Calculations with r2SCAN, carried out in GPAW, yielded the maximum zone-centre phonon frequency without LO shift, minimum optical phonon frequency and effective hole mass of the 9 crystals that contain mercury shown in the table.

| crystal | structure | max. phonon at Γ, no LO shift (cm⁻¹) | min. optical phonon at Γ (cm⁻¹) | hole mass (mₑ) |
|---|---|---|---|---|
| ZnHgS2 | P3m1 | 329.68 | 39.9 | 0.310 |
| ZnHgS2 | P6_3mc | 336.67 | 26.4 | 0.297 |
| Zn2Hg2SeS3 | P3m1 | 328.10 | 23.0 | 0.255 |
| MgHgTeSe | Pmm2 | 272.15 | 27.0 | 0.241 |
| Zn3HgSe4 | P-4m2 | 228.18 | 26.7 | 0.223 |
| ZnCdHgSe3 | P3m1 | 216.26 | 23.2 | 0.152 |
| ZnCdHgTe3 | P3m1 | 175.23 | 22.3 | 0.152 |
| ZnHgSe2 | P-4m2 | 197.85 | 31.0 | 0.110 |
| ZnHgSe2 | P3m1 | 208.34 | 30.2 | 0.109 |

With 0.310 mₑ, the effective hole mass of ZnHgS2 (P3m1) is the largest in the table. That of ZnHgSe2 (P3m1), 0.109 mₑ, is the smallest. A general tendency is observed for the effective hole mass and the maximum zone-centre phonon frequency without LO shift to rise together. An exception is formed by ZnCdHgTe3 and ZnHgSe2 (P3m1): ZnCdHgTe3 has the larger effective hole mass (0.152 mₑ against 0.109 mₑ), yet its maximum zone-centre phonon frequency without LO shift is lower (175.23 cm⁻¹ against 208.34 cm⁻¹). A mean effective hole mass of 0.287 mₑ is found for the 3 crystals that contain sulfur. The others average 0.165 mₑ.